## Crystals that contain nitrogen: calculated mean nearest-neighbour distance and density

This table collects PBE+D3 results for the mean nearest-neighbour distance and density of 7 crystals that contain nitrogen. I performed the calculations with SIESTA 5.4.2.

| crystal | mean nearest-neighbour distance (Å) | density (g/cm³) |
|---|---|---|
| GaIn2N3 (Cm) | 2.0595 | 6.47 |
| GaInN2 (P-4m2) | 2.0403 | 6.37 |
| Ga3In2N5 (C2) | 2.0139 | 6.34 |
| AlGaIn2N4 (Cm) | 1.9916 | 5.89 |
| ZnGeN2 (Pna2_1) | 1.9230 | 5.88 |
| AlBSbN (P-6m2) | 2.0168 | 3.69 |
| LiH2N (P-42_1m) | 1.3116 | 1.37 |

I find the largest mean nearest-neighbour distance for GaIn2N3 and the smallest for LiH2N, at 2.0595 Å and 1.3116 Å respectively. Crystals with a higher density tend to have a larger mean nearest-neighbour distance as well. An exception: AlGaIn2N4 has a higher density than AlBSbN (5.89 g/cm³ against 3.69 g/cm³), yet its mean nearest-neighbour distance of 1.9916 Å is smaller than the 2.0168 Å of AlBSbN.